### Table: minimum optical phonon frequency and lattice parameter c of crystals of the CdI2 type

We calculated minimum optical phonon frequency and lattice parameter c for 7 crystals of the CdI2 type. The method was LDA and the program was CP2K. The results are collected in the table below. The mean atomic mass is not a calculated result. It follows directly from the formula of each crystal.

```
crystal  mean atomic mass (u)  min. optical phonon at Γ (cm⁻¹)  c (Å)
SnTe2                     125                            106.7  5.642
NiTe2                     105                             87.1  5.182
MnI2                      103                             69.8  6.617
SnSe2                      92                            129.4  5.901
TiSe2                      69                            144.2  5.839
SnS2                       61                            202.7  5.611
CaSi2                      32                            191.8  4.795
```

Of all the crystals here, SnS2 has the highest minimum optical phonon frequency, with 202.7 cm⁻¹. The lowest minimum optical phonon frequency is found for MnI2, with 69.8 cm⁻¹. Compare the columns for mean atomic mass and minimum optical phonon frequency. Where the mean atomic mass is higher, the minimum optical phonon frequency is mostly lower. Not every pair fits. Compare SnTe2 (mean atomic mass 125 u, minimum optical phonon frequency 106.7 cm⁻¹) with MnI2 (mean atomic mass 103 u, minimum optical phonon frequency 69.8 cm⁻¹). The mean atomic mass is higher for SnTe2, and yet the minimum optical phonon frequency is higher. The series SnS2 202.7 cm⁻¹, SnSe2 129.4 cm⁻¹, SnTe2 106.7 cm⁻¹ follows one element down its group. Step by step, the minimum optical phonon frequency falls.